Using VASP with r2SCAN, we calculated the ionisation energy, electron affinity, effective hole mass and mean nearest-neighbour distance of 11 single layers that contain sulfur. The results are tabulated here.

```
crystal	ionisation energy (eV)	electron affinity (eV)	hole mass (mₑ)	mean nearest-neighbour distance (Å)
Pb8SeS7	4.6	2.576	0.191	2.68
PbS	4.6	2.527	0.193	2.66
ZrHf3Se5S3	6.1	5.132	0.212	2.60
HfTiS4	6.4	5.684	0.216	2.46
Hf3TeSeS4	6.1	4.913	0.266	2.59
Zr3Se2S4	6.5	5.193	0.266	2.60
Sn2Se3S	6.5	5.341	0.433	2.65
Zr2PtSe2S4	6.4	4.961	0.453	2.48
Mo2TeSe2S	5.4	3.952	0.616	2.50
ZrS3	6.3	4.766	0.639	2.33
ZrPt2Se2S4	6.2	4.789	2.243	2.44
```

Among all entries, ZrPt2Se2S4 has the largest effective hole mass at 2.243 mₑ, while Pb8SeS7 has the smallest at 0.191 mₑ. In general, effective hole mass falls as mean nearest-neighbour distance rises in this set. An exception is Sn2Se3S, whose mean nearest-neighbour distance of 2.65 Å exceeds that of HfTiS4 (2.46 Å), yet whose effective hole mass (0.433 mₑ) is larger than that of HfTiS4 (0.216 mₑ).